### Point defects in crystals that contain bismuth and their calculated distance to the site's neighbours and change in volume per atom

We have now completed PBEsol calculations in Quantum ESPRESSO for 19 point defects in crystals that contain bismuth, and the table below gives the resulting distance to the site's neighbours and change in volume per atom for each of them.

| crystal | crystal structure | defect | mean distance to neighbours (Å) | change in volume (%) |
|---|---|---|---|---|
| SrHfNi2Bi2 | R3m | 25% Al | 2.889 | 7.9 |
| Bi2SeO2 | I4/mmm | P-doped, cell of 25 atoms | 2.594 | 4.4 |
| Cs2AgBiCl6 | Fm-3m | Pb-doped, cell of 40 atoms | 2.746 | 4.4 |
| AlGa2Bi3 | P3m1 | Tl-doped, cell of 24 atoms | 2.915 | 2.0 |
| InBi | zinc blende | Pb-doped, cell of 32 atoms | 3.025 | 1.1 |
| Ba3BiN | Pm-3m | 25% C | 2.799 | 1.0 |
| RuBiO3 | R3c | Pb-doped, cell of 30 atoms | 2.627 | 0.8 |
| SiBi12O20 | I23 | N-doped, cell of 33 atoms | 2.246 | 0.8 |
| Bi2SO2 | I4/mmm | N-doped, cell of 25 atoms | 2.242 | 0.6 |
| PtBi2 | P31m | 5.56% Pb | 2.794 | −0.1 |
| La5Bi3 | P6_3/mcm | 16.7% Sn | 3.494 | −0.2 |
| NaBi2 | cubic Laves | Sn-doped, cell of 24 atoms | 3.211 | −0.4 |
| Bi3Sb | R3m | 25% Ge, +1.5% biaxial strain in the (0001) plane | 3.108 | −1.1 |
| KBiF6 | P4_2/mcm | Sb-doped, cell of 32 atoms | 1.911 | −1.2 |
| BiFeO3 | R3c | Pb-doped, cell of 30 atoms | 2.537 | −1.2 |
| Ba2TaBiO6 | R-3 | K-doped, cell of 30 atoms | 2.987 | −1.5 |
| Mg3Bi | Cu3Au type | 25% Cd | 3.118 | −2.6 |
| GaIn2BiP2 | P3m1 | Ge-doped, cell of 24 atoms | 2.485 | −2.9 |
| GaBi | zinc blende | 25% Se | 2.632 | −3.6 |

The change in volume per atom ranges from −3.6 % for GaBi with 25% Se up to 7.9 % for SrHfNi2Bi2 with 25% Al. We see no clear relation between the change in volume per atom and the distance to the site's neighbours in this table.